I have now computed change in volume per atom, gap between filled and empty levels and distance to the site's neighbours for 9 barium-doped crystals with PBE, running the unnamed code, and the results are collected in the following table.

```
crystal,crystal structure,defect,change in volume (%),gap between filled and empty levels (eV),mean distance to neighbours (Å)
CaMnF4,I4/mcm,"Ba-doped, cell of 24 atoms",8.11,2.224,2.66
Y2Si2O7,P2_1/m,"Ba-doped, cell of 44 atoms",4.33,0.019,2.72
Cs3La3Si2I4,Cc,"Ba-doped, cell of 24 atoms",3.02,0.043,3.28
KCaCO3F,P-6m2,"Ba-doped, cell of 28 atoms",2.33,0.000,2.78
SrCeO3,P3m1,"Ba-doped, cell of 30 atoms",1.91,1.869,2.76
SrCaTi2O6,I-42m,"Ba-doped, cell of 40 atoms",1.02,2.146,2.81
RbNaH2O2,Pm,"Ba-doped, cell of 36 atoms",0.83,0.000,3.08
SrHfO3,I4/mcm,"Ba-doped, cell of 40 atoms",0.81,4.064,2.84
Cs2MnTe2,C2/c,"Ba-doped, cell of 30 atoms",-2.11,0.000,3.88
```

I see a general tendency for a larger distance to the site's neighbours to go with a smaller change in volume per atom. The trend fails for Ba-doped Cs3La3Si2I4 and Ba-doped SrCaTi2O6. Ba-doped Cs3La3Si2I4 leads in distance to the site's neighbours, 3.28 Å to 2.81 Å, and yet its change in volume per atom of 3.02 % is larger than the 1.02 % of Ba-doped SrCaTi2O6.